### Results for point defects in crystals that contain tungsten: outward shift of the neighbours and maximum shift of a host atom

Calculations with MACE-MPA-0 in MACE provided the outward shift of the neighbours and maximum shift of a host atom of 13 point defects in crystals that contain tungsten, which are listed in the table below.

| crystal | crystal structure | defect | mean outward shift of neighbours (Å) | max. shift of a host atom (Å) |
|---|---|---|---|---|
| Ti3WO8 | Cmmm | Ti vacancy (site 1 of 2), cell of 23 atoms | 0.2 | 0.33 |
| HfTi2WO8 | Cmm2 | O vacancy (site 3 of 4), cell of 23 atoms | 0.2 | 0.32 |
| HfWN2 | P-6m2 | W vacancy, cell of 35 atoms | 0.1 | 0.27 |
| Ba2CdWO6 | Fm-3m | Ba vacancy, cell of 29 atoms | 0.1 | 0.16 |
| WO3 | P4/mmm | O vacancy (site 2 of 2), −0.5% biaxial strain in the (001) plane, cell of 31 atoms | 0.1 | 0.31 |
| Ta2NbWC4 | P3m1 | W vacancy, cell of 31 atoms | 0.1 | 0.22 |
| TaWMoN3 | P3m1 | Mo vacancy, cell of 23 atoms | 0.0 | 0.16 |
| Ni3W2Si | P6_3/mmc | W vacancy, cell of 35 atoms | 0.0 | 0.08 |
| WMoSi4 | Cmmm | Si vacancy (next to 3 Mo, 5 Si and 2 W), cell of 35 atoms | 0.0 | 0.10 |
| WMoSi3Ge | P4mm | Si-on-Ge antisite, cell of 24 atoms | 0.0 | 0.03 |
| CuW | P4/mmm | Cu-on-W antisite, −3% biaxial strain in the (001) plane, cell of 32 atoms | 0.0 | 0.03 |
| Hf3W3C5 | Cm | W-on-Hf antisite (site 2 of 2), cell of 33 atoms | 0.0 | 0.05 |
| TaW2N3 | P-6m2 | N vacancy (next to 6 W), cell of 23 atoms | −0.1 | 0.08 |

Splitting the table by whether the crystals contain oxygen gives a mean maximum shift of a host atom of 0.28 Å for those 4 and 0.11 Å for the rest. A crystal with a larger outward shift of the neighbours usually also has a larger maximum shift of a host atom, with some exceptions. One counterexample is the Si-on-Ge antisite in WMoSi3Ge, whose outward shift of the neighbours of 0.0 Å is larger than that of the N vacancy in TaW2N3 (−0.1 Å). Its maximum shift of a host atom of 0.03 Å is nevertheless smaller than the 0.08 Å found for the N vacancy in TaW2N3.